This table holds the formation energy and lattice parameter a for 14 crystals of space group P422. None of it is measured: the numbers were computed with PBE, using CP2K.

| crystal | formation energy (eV/atom) | a (Å) |
|---|---|---|
| NbSbTe8 | −0.0534 | 6.737 |
| TaNbTe8 | −0.2577 | 6.686 |
| TaWTe8 | −0.1155 | 6.680 |
| WSnTe8 | 0.0905 | 6.674 |
| Al8Cu2PtIr | −0.4218 | 6.117 |
| TaWSe8 | −0.3399 | 6.031 |
| TaSbS8 | −0.2332 | 5.605 |
| TaSnS8 | −0.2653 | 5.565 |
| TaWS8 | −0.4026 | 5.563 |
| TaVS8 | −0.4824 | 5.466 |
| ZrHfGe2O8 | −2.4868 | 5.163 |
| ZrHfNb2O8 | −2.8825 | 5.139 |
| HfTi2GeO8 | −2.5571 | 5.003 |
| HfTi2RuO8 | −2.4515 | 4.953 |

The lattice parameter a and the formation energy mostly rise together here, with a few crystals out of step. Take Al8Cu2PtIr (lattice parameter a 6.117 Å, formation energy −0.4218 eV/atom) and TaSnS8 (lattice parameter a 5.565 Å, formation energy −0.2653 eV/atom). The first has the larger lattice parameter a, but its formation energy is lower, which goes against the trend. For the 4 entries that contain tellurium, the mean lattice parameter a comes to 6.694 Å. For all other entries it is 5.460 Å. Each step down the group in TaWS8 5.563 Å, TaWSe8 6.031 Å, TaWTe8 6.680 Å brings a higher value of the lattice parameter a. The largest lattice parameter a belongs to NbSbTe8, with 6.737 Å, and the smallest lattice parameter a to HfTi2RuO8, with 4.953 Å.